Listed below are the minimum direct gaps of 11 crystals that contain indium, as calculated using SCAN and the VASP code. These calculations were performed on structures relaxed earlier with LDA. Only the mean atomic mass is taken directly from the formula rather than from the calculations.

| crystal | mean atomic mass (u) | minimum direct gap (eV) |
|---|---|---|
| InAlSb2 (P-4m2) | 96.3 | 0.8 |
| ScGaIn4N6 (P3m1) | 54.8 | 0.7 |
| Al3InN4 (Pm-3m) | 31.5 | 4.2 |
| AlGaInN3 (P2_1) | 42.3 | 2.2 |
| AlGa2In2N5 (R3m) | 46.6 | 2.0 |
| In5As4P (I-4) | 90.5 | 0.3 |
| GaIn3O6 (R3) | 51.0 | 2.2 |
| AlIn3As4 (Cm) | 83.9 | 0.6 |
| Ba2InSbSe5 (Cmc2_1) | 100.7 | 1.6 |
| ScInO3 (R3c) | 41.6 | 3.6 |
| ScAlGaInO6 (R3) | 35.2 | 4.0 |

Among the crystals considered, Al3InN4 has the largest minimum direct gap (4.2 eV) and In5As4P the smallest (0.3 eV). The minimum direct gap tends to be smaller where the mean atomic mass is higher, although the trend is not strict. Not all crystals follow this pattern. The mean atomic mass is higher for Ba2InSbSe5 (100.7 u) than for AlIn3As4 (83.9 u), whereas the minimum direct gap of Ba2InSbSe5 (1.6 eV) is larger than that of AlIn3As4 (0.6 eV).